# Computed density and volume per atom for crystals that contain copper

We calculated the density and volume per atom of 7 crystals that contain copper with PET-OMAD-S+D3(BJ), running the calculations in UPET. The table gathers the results. The mean atomic mass is listed for convenience. It is taken from the formula, not from the calculations.

```
crystal	structure	density (g/cm³)	mean atomic mass (u)	volume per atom (Å³)
CuScO2	P6_3/mmc	4.753	35	12.3
Al2Cu2SeS3	C2	4.053	45	18.2
CuCl	zinc blende	4.601	49	17.9
InCuO2	R-3m	6.526	53	13.4
Cu2WS4	I-42m	5.410	63	19.3
ZnCu2GeSe4	I-42m	5.836	73	20.7
MgCu2SnSe4	I-42m	5.345	73	22.8
```

There is a tendency here, though not a strict law. A larger volume per atom generally goes with a higher mean atomic mass. Al2Cu2SeS3 and InCuO2 run against this tendency. Al2Cu2SeS3 has the larger volume per atom of the two (18.2 Å³ and 13.4 Å³), while its mean atomic mass is lower (45 u and 53 u). Group the crystals by whether they contain selenium. The 3 that do have a mean volume per atom of 20.6 Å³, the others one of 15.7 Å³.